We calculated the Poisson's ratio, bulk modulus, Debye temperature and Young's modulus of 20 crystals of three elements with SevenNet-l3i5, using SevenNet, and collect the results in the table below.

```
crystal          structure  Poisson's ratio  bulk modulus (GPa)  elastic Debye temperature (K)  Young's modulus (GPa)
InCuAu2               P3m1            0.445                  91                            114                  29.79
CoNi2Pd               P2/m            0.341                 213                            408                 203.55
SbAsO5                C2/c            0.281                  75                            393                  97.82
InCoO3    cubic perovskite            0.394                 259                            444                 164.53
AlFe2Mo            Heusler            0.393                 232                            380                 148.51
MgGeO2                R-3m            0.360                 186                            521                 155.91
CoNi3Cu8             Pm-3m            0.492                 126                             73                   5.88
SiGe2Pb              P-4m2            0.361                  64                            205                  53.81
Zr2N2O              I4/mmm            0.396                 142                            356                  88.96
Co4SiGe3                R3            0.348                 165                            379                 150.42
Ta6FeNi               Pm-3            0.359                 213                            277                 180.27
Si6GeSn5              P31m            0.272                  49                            275                  67.05
ScGaO3              P6_3cm            0.308                 176                            596                 202.39
TaNbC2                C2/m            0.278                 311                            569                 414.10
GaWN2             P6_3/mmc            0.437                 450                            357                 169.36
TaFeSb        half-Heusler            0.352                 179                            294                 158.92
PdRuSi2             Pmc2_1            0.358                 176                            372                 150.16
Lu2Pb2O7              C2/m            0.396                  86                            207                  54.08
Mg4ZnO5               I4/m            0.248                 150                            725                 226.67
HfTaC2               P-3m1            0.273                 266                            477                 361.78
```

A higher Debye temperature is, for most of the crystals, accompanied by a higher Young's modulus. Comparing SbAsO5 and Ta6FeNi shows a deviation from this behaviour, since SbAsO5 combines a higher Debye temperature (393 K against 277 K) with a Young's modulus that is lower (97.82 GPa against 180.27 GPa). Of all entries, the Debye temperature is highest for Mg4ZnO5, at 725 K, and lowest for CoNi3Cu8, at 73 K. A mean Debye temperature of 463 K is found for the 7 crystals that contain oxygen, and one of 322 K for all others.